**Results for films that contain phosphorus: mean nearest-neighbour distance and surface energy**

The table below lists the mean nearest-neighbour distance and surface energy of 13 films that contain phosphorus. All values were calculated with PET-OMat-S in UPET.

<table>
<tr><th>crystal</th><th>crystal structure</th><th>film</th><th>mean nearest-neighbour distance (Å)</th><th>surface energy (J/m²)</th></tr>
<tr><td>Ni3P2Cl2(010)</td><td>C2/m</td><td>6.3 Å</td><td>2.18</td><td>0.4</td></tr>
<tr><td>CaZrPN(11-20)</td><td>R3m</td><td>3.5 Å</td><td>2.23</td><td>0.7</td></tr>
<tr><td>Mn2P(10-10)</td><td>P-62m</td><td>15.6 Å</td><td>2.32</td><td>2.0</td></tr>
<tr><td>ZnSiAsP(010)</td><td>Cc</td><td>7.7 Å</td><td>2.32</td><td>0.7</td></tr>
<tr><td>AlP(110)</td><td>zinc blende</td><td>13.6 Å</td><td>2.36</td><td>0.9</td></tr>
<tr><td>Ga3AsP2(100)</td><td>Cmc2_1</td><td>5.8 Å</td><td>2.37</td><td>0.7</td></tr>
<tr><td>WP2(010)</td><td>C2/m</td><td>7.9 Å</td><td>2.38</td><td>1.7</td></tr>
<tr><td>TiP(11-20)</td><td>P6_3/mmc</td><td>3.5 Å</td><td>2.40</td><td>1.2</td></tr>
<tr><td>Ga5As2P3(100)</td><td>C2</td><td>17.5 Å</td><td>2.42</td><td>1.0</td></tr>
<tr><td>GaInAsP(11-20)</td><td>R3m</td><td>8.3 Å</td><td>2.44</td><td>0.5</td></tr>
<tr><td>Ta2AsP(010)</td><td>Imm2</td><td>10.1 Å</td><td>2.54</td><td>2.5</td></tr>
<tr><td>Sr3P4(010)</td><td>Fdd2</td><td>4.3 Å</td><td>2.59</td><td>0.5</td></tr>
<tr><td>LaP(001)</td><td>rock salt</td><td>15.1 Å</td><td>2.96</td><td>0.6</td></tr>
</table>

Of the crystals in the table, LaP(001) has the largest mean nearest-neighbour distance, at 2.96 Å, and Ni3P2Cl2(010) has the smallest, at 2.18 Å. In this table, the surface energy and the mean nearest-neighbour distance show no clear relation to each other.